Comparison of point defects in crystals that contain zinc by maximum gap near the Fermi level and substitution energy

The table lists maximum gap near the Fermi level and substitution energy for 7 point defects in crystals that contain zinc, calculated with r2SCAN in VASP.

\begin{tabular}{lrrrr}
\hline
crystal & crystal structure & defect & max. gap near the Fermi level (eV) & substitution energy (eV) \\
\hline
ZnHgS2 & P3m1 & As-doped, cell of 36 atoms & 0.3 & 1.7 \\
ZnCu2SiSe4 & I-4 & Al-doped, cell of 32 atoms & 0.9 & 1.1 \\
K4ZnAsP & R3m & Ba-doped, cell of 28 atoms & 1.2 & -0.2 \\
Mg3Zn5O8 & Cm & Al-doped, cell of 32 atoms & 2.1 & -2.4 \\
Mg3ZnO4 & Pm-3m & Ga-doped, cell of 32 atoms & 2.5 & 5.0 \\
ZnGeO3 & R-3 & Cd-doped, cell of 40 atoms & 3.0 & 1.0 \\
ZnMoO4 & – & Cd-doped, sheet, cell of 36 atoms & 3.3 & 0.7 \\
\hline
\end{tabular}

The maximum gap near the Fermi level is largest for Cd-doped ZnMoO4, at 3.3 eV, and smallest for As-doped ZnHgS2, at 0.3 eV. The substitution energy and the maximum gap near the Fermi level show no clear relation here. Crystals that contain oxygen (4 in the table) average 2.7 eV in maximum gap near the Fermi level, against 0.8 eV for the others. The energies describe neutral defects, with atoms exchanged against the pure elements.